# Change in volume per atom, substitution energy, distance to the site's neighbours and gap between filled and empty levels for point defects in crystals that contain zinc

We calculated the change in volume per atom, substitution energy, distance to the site's neighbours and gap between filled and empty levels of 6 point defects in crystals that contain zinc. The method was vdW-DF3-opt1, and the program was Quantum ESPRESSO 7.5. The results are in the table.

```json
[
  {"crystal": "ZnCd6Se3S4", "crystal structure": "R3m", "defect": "As-doped, cell of 42 atoms", "change in volume (%)": 0.5, "substitution energy (eV)": 2.38, "mean distance to neighbours (Å)": 2.58, "gap between filled and empty levels (eV)": 0.000},
  {"crystal": "ZnHg3Se2S2", "crystal structure": "Pmm2", "defect": "As-doped, cell of 32 atoms", "change in volume (%)": -0.3, "substitution energy (eV)": 1.29, "mean distance to neighbours (Å)": 2.51, "gap between filled and empty levels (eV)": 0.000},
  {"crystal": "ZnGa2O4", "crystal structure": "spinel", "defect": "Bi-doped, cell of 28 atoms", "change in volume (%)": 6.7, "substitution energy (eV)": 3.75, "mean distance to neighbours (Å)": 2.20, "gap between filled and empty levels (eV)": 0.000},
  {"crystal": "InGaZnO4", "crystal structure": "R3m", "defect": "Ir-doped, cell of 49 atoms", "change in volume (%)": -0.8, "substitution energy (eV)": 2.91, "mean distance to neighbours (Å)": 2.07, "gap between filled and empty levels (eV)": 0.062},
  {"crystal": "Zn2In2S5", "crystal structure": "R3m", "defect": "Cd-doped, cell of 36 atoms", "change in volume (%)": 1.3, "substitution energy (eV)": 0.43, "mean distance to neighbours (Å)": 2.50, "gap between filled and empty levels (eV)": 0.087},
  {"crystal": "Cu2ZnSnS4", "crystal structure": "I-42m", "defect": "Ti-doped, cell of 40 atoms", "change in volume (%)": -1.2, "substitution energy (eV)": -2.35, "mean distance to neighbours (Å)": 2.30, "gap between filled and empty levels (eV)": 0.318}
]
```

We saw a tendency in the table. Where the substitution energy was higher, the gap between filled and empty levels was mostly smaller. Ir-doped InGaZnO4 went against this. Its substitution energy was higher than that of As-doped ZnHg3Se2S2 (2.91 eV against 1.29 eV). Yet its gap between filled and empty levels was larger: 0.062 eV against 0.000 eV.

All defects were neutral. Atoms were exchanged with the pure elements to get the energies.